With PET-MAD-S 1.6 in UPET, the volume per atom and bulk modulus were calculated for 18 crystals of space group Pm. The results are listed in the table.

| crystal | volume per atom (Å³) | bulk modulus (GPa) |
|---|---|---|
| Cu5AgSn2 | 14.870 | 107.05 |
| Al3Ga2In5Sb6As4 | 29.361 | 51.00 |
| NbMo3As4 | 16.754 | 145.88 |
| Al5InSbAs5 | 24.821 | 61.52 |
| Ga2Tl2SeS3 | 24.249 | 26.62 |
| CuAg5Sb2 | 18.722 | 86.12 |
| Ti2PdPtSi4 | 14.882 | 141.52 |
| Si8Ge7C | 19.922 | 85.13 |
| Zr3TiN2 | 15.128 | 161.87 |
| Zr4GeP7 | 17.101 | 121.62 |
| Al2Ga4SbP2N3 | 16.250 | 96.55 |
| Al6Sb2AsP3 | 23.665 | 65.46 |
| Si7Sn9 | 28.204 | 54.44 |
| GaIn3Tl4C6 | 17.782 | 81.77 |
| TaNb4C2N3 | 11.144 | 261.52 |
| Pd3PtSi2Ge2 | 15.565 | 140.65 |
| Sn2Pb2TeSeS2 | 29.463 | 21.75 |
| Nb4W3Mo | 16.938 | 163.64 |

The bulk modulus ranges from 21.75 GPa for Sn2Pb2TeSeS2 to 261.52 GPa for TaNb4C2N3. Crystals with a higher bulk modulus mostly have a smaller volume per atom. This is a tendency, not a strict rule.

Nb4W3Mo is an exception. Its bulk modulus is higher than that of Cu5AgSn2 (163.64 GPa against 107.05 GPa). Yet its volume per atom, 16.938 Å³, is larger than that of Cu5AgSn2, 14.870 Å³. If only the 3 crystals that contain niobium are taken, the mean bulk modulus is 190.35 GPa. For the others, the mean is 86.87 GPa.